We calculated the band gaps for 13 crystals that contain barium with SCAN in VASP 6.6.1, and the results are listed below. The crystal structures themselves come from an earlier relaxation with r2SCAN, a separate method. One column is different from the rest: the mean atomic mass follows from the formula and is not a calculated result.

\begin{tabular}{lrrr}
\hline
crystal & structure & band gap (eV) & mean atomic mass (u) \\
\hline
BaSrZrGeO6 & F-43m & 4.678 & 48 \\
BaSrHf2O6 & Cmmm & 4.144 & 68 \\
BaSrZrHfO6 & P4/mmm & 3.882 & 59 \\
Ba2ZrHfO6 & P4/mmm & 3.820 & 64 \\
BaSe & rock salt & 2.377 & 108 \\
BaO & rock salt & 2.363 & 77 \\
BaSr2Sn3O6 & C2 & 0.382 & 64 \\
BaAu2 & P6/mmm & 0.000 & 177 \\
Ba2TiNbO6 & P4/mmm & 0.000 & 51 \\
Ba3AlO5 & I4/mcm & 0.000 & 58 \\
Ba2LaTaCu2O8 & P4/mmm & 0.000 & 61 \\
Ba2CdGeO5 & Pmm2 & 0.000 & 60 \\
BaSrTaSnO6 & P4mm & 0.000 & 62 \\
\hline
\end{tabular}

BaSrZrHfO6 and Ba2CdGeO5 have nearly the same mean atomic mass (59 u and 60 u), but clearly different values of the band gap: 3.882 eV and 0.000 eV. In this table, the mean atomic mass and the band gap are not related in any clear way. The crystals that contain zirconium, 3 in all, have a mean band gap of 4.127 eV, while the other crystals have a mean of 0.927 eV.